VASP was used with r2SCAN to calculate the mean nearest-neighbour distance, formation energy and minimum direct gap of 7 crystals that contain tantalum. The table gives the results.

```
crystal             mean nearest-neighbour distance (Å)  formation energy (eV/atom)  minimum direct gap (eV)
ScTaCd2O6 (P4/mmm)                               2.0988                       −2.35                    0.626
TaSN (P2_1/c)                                    2.2242                       −1.04                    0.330
Ta2Nb4Se15 (Cm)                                  2.5204                       −0.61                    0.445
KTaO2 (P6_3/mmc)                                 2.2710                       −2.31                    1.508
Na2TaNbO6 (P4/mmm)                               2.1421                       −2.76                    2.386
LiTaO3 (Cmcm)                                    1.9046                       −2.77                    4.288
Sr2TaBiO6 (R-3)                                  2.1314                       −2.79                    2.786
```

In most pairs of crystals, the one with the larger mean nearest-neighbour distance also has the higher formation energy. Check KTaO2 and TaSN for yourself. KTaO2 has the larger mean nearest-neighbour distance (2.2710 Å, against 2.2242 Å for TaSN), yet its formation energy (−2.31 eV/atom) is lower than that of TaSN (−1.04 eV/atom). Ta2Nb4Se15 has the largest mean nearest-neighbour distance in the table, at 2.5204 Å. LiTaO3 has the smallest, at 1.9046 Å.